The table below lists the mean nearest-neighbour distance and surface energy of 11 films with (001) faces, all of which were calculated with PBEsol in SIESTA 5.4.2.

\begin{tabular}{lrrrr}
\hline
crystal & crystal structure & film & mean nearest-neighbour distance (Å) & surface energy (J/m²) \\
\hline
CsClO4(001) & F-43m & 12.1 Å & 1.7774 & 0.090 \\
In(001) & I4/mmm & 6.7 Å & 3.2887 & 0.496 \\
PdBi2(001) & C2/m & 11.2 Å & 2.8181 & 0.594 \\
Ga(001) & Cmce & 6.7 Å & 2.6956 & 0.610 \\
Ni3Sb4(001) & C2/m & 15.7 Å & 2.5581 & 0.776 \\
Al(001) & fcc & 6.0 Å & 2.8448 & 1.127 \\
ScN(001) & rock salt & 11.3 Å & 2.1890 & 1.456 \\
YPt(001) & Pnma & 11.0 Å & 2.8009 & 1.724 \\
MoO2(001) & P4\_2/mnm & 6.7 Å & 1.9199 & 1.748 \\
ZrN(001) & rock salt & 4.6 Å & 2.2327 & 1.765 \\
Cu2Rh(001) & I4/mmm & 5.5 Å & 2.5628 & 2.227 \\
\hline
\end{tabular}

In the present set, the surface energy varies without any clear dependence on the mean nearest-neighbour distance.